## Films with (10-10) faces: mean nearest-neighbour distance and band gap

Using CP2K 2026.2 and LDA, the mean nearest-neighbour distance and band gap were calculated for 9 films with (10-10) faces, as listed in the table below.

```
crystal          crystal structure                     film  mean nearest-neighbour distance (Å)  band gap (eV)
VMoN2(10-10)                 P-3m1                    9.7 Å                                2.011          0.000
CdNiGeSn(10-10)                  –   7 Å, Ge at the surface                                2.472          0.000
CdNiSn2(10-10)                   –   7 Å, Sn at the surface                                2.567          0.000
ZnS(10-10)                  P6_3mc                    4.4 Å                                2.163          0.665
CdS(10-10)               NiAs type                    9.9 Å                                2.659          0.629
CoSn(10-10)                 P6/mmm                   15.1 Å                                2.527          0.000
CdCN2(10-10)                  R-3m                    4.1 Å                                1.467          0.000
AlN(10-10)                wurtzite                   16.2 Å                                1.837          2.979
Zn(10-10)                        –  12 Å, Zn at the surface                                2.611          0.000
```

CdS(10-10) has the largest mean nearest-neighbour distance in the table, at 2.659 Å, and CdCN2(10-10) the smallest, at 1.467 Å. Sorting the crystals by band gap does not bring any clear order into the mean nearest-neighbour distance.